# Crystals with the Heusler structure: calculated lattice parameter a, formation energy and Poisson's ratio

The lattice parameter a, formation energy and Poisson's ratio of 11 crystals with the Heusler structure are tabulated below. I obtained them from calculations with PBEsol, carried out in VASP.

```
crystal,a (Å),formation energy (eV/atom),Poisson's ratio
LiAl2Pt,6.0369,-0.836,0.28
HfInAu2,6.6856,-0.443,0.40
MnPd2Sn,6.3228,-0.386,0.41
TiFe2Sn,5.9586,-0.367,0.26
Li2InPb,6.8533,-0.296,0.30
Li2InCd,6.5846,-0.293,0.24
MnGaCo2,5.6328,-0.253,0.31
AlFe2W,5.7940,-0.252,0.37
MgInNi2,6.0992,-0.215,0.34
TiTaMo2,6.3285,-0.122,0.39
AlFe2Sn,5.9208,-0.101,0.28
```

MnPd2Sn has the highest Poisson's ratio in the table, at 0.41, and Li2InCd the lowest Poisson's ratio, at 0.24. There is no consistent pattern linking lattice parameter a to Poisson's ratio among these entries.